Calculated Sommerfeld coefficient, quasiparticle mass enhancement and maximum instantaneous d-shell moment of crystals that contain cobalt

Calculations with PBEsol+DMFT in w2dynamics give the Sommerfeld coefficient, quasiparticle mass enhancement and maximum instantaneous d-shell moment of the 7 crystals that contain cobalt listed in the table below. The structures used here are not relaxed with the present method but had been relaxed earlier with r2SCAN. DMFT describes the paramagnet at 600 K. The mean atomic mass in the table is not a result of the calculations. It follows directly from the formula.

```
crystal,Sommerfeld coefficient γ (mJ/(K²·mol of atoms)),mass enhancement,mean atomic mass (u),max. instantaneous moment of a d shell (μB)
Co3Si (P6_3/mmc),4.8,1.5,51,1.43
CoSi2 (fluorite),0.9,1.1,38,1.27
TiCo2Si2 (I4/mmm),1.5,1.3,44,1.63
VCo3 (Cu3Au type),2.9,1.5,57,1.84
YInCo2 (Pmma),14.1,2.4,80,1.63
ZrCo2Si2 (I4/mmm),1.5,1.2,53,1.35
FeCo8Ni3 (P-31m),15.4,2.3,59,2.36
```

The maximum instantaneous d-shell moment tends to follow the quasiparticle mass enhancement. Crystals whose quasiparticle mass enhancement is larger mostly show a larger maximum instantaneous d-shell moment, though not in every case. Compare Co3Si with TiCo2Si2. The quasiparticle mass enhancement is 1.5 for Co3Si and 1.3 for TiCo2Si2, so that of Co3Si is larger. Even so, the maximum instantaneous d-shell moment of Co3Si, 1.43 μB, is smaller than that of TiCo2Si2, 1.63 μB.

The largest maximum instantaneous d-shell moment in the table belongs to FeCo8Ni3 (2.36 μB), the smallest to CoSi2 (1.27 μB). Taking the 4 crystals that contain silicon on their own, we find a mean maximum instantaneous d-shell moment of 1.42 μB. For the remaining crystals the mean is 1.94 μB.